**Band gap and effective electron mass of crystals that contain gallium**

For 12 crystals that contain gallium, the table gives the band gap and effective electron mass that LDA calculations in SIESTA yield. r2SCAN+D3(BJ) provides the relaxed crystal structures that these calculations start from.

| crystal | structure | band gap (eV) | electron mass (mₑ) |
|---|---|---|---|
| Ga3In3Te2Se4 | Cm | 0.39 | 0.082 |
| Ga2InSe3 | Cm | 0.48 | 0.085 |
| Ga3InSe4 | Cm | 0.55 | 0.090 |
| Ga7InSe7S | P3m1 | 0.74 | 0.111 |
| GaInSeS | R3m | 0.67 | 0.114 |
| GaInS2 | P3m1 | 0.92 | 0.158 |
| Ga2TeSe | Cm | 0.97 | 0.174 |
| Ga6Te4SeS | Cm | 0.89 | 0.269 |
| Ga3Te2S | C2/m | 0.91 | 0.294 |
| GaB3N4 | Imm2 | 1.50 | 0.564 |
| GaB7N8 | Imm2 | 1.13 | 0.571 |
| GaB2N3 | R32 | 0.75 | 0.790 |

As a rule, the band gap is larger where the effective electron mass is larger. Compare GaB2N3 with Ga2TeSe: the effective electron mass is 0.790 mₑ for GaB2N3 and 0.174 mₑ for Ga2TeSe, while the band gap is 0.75 eV and 0.97 eV. So the crystal with the larger effective electron mass here has the smaller band gap. The band gaps here come from LDA, which usually gives smaller values than measurements do.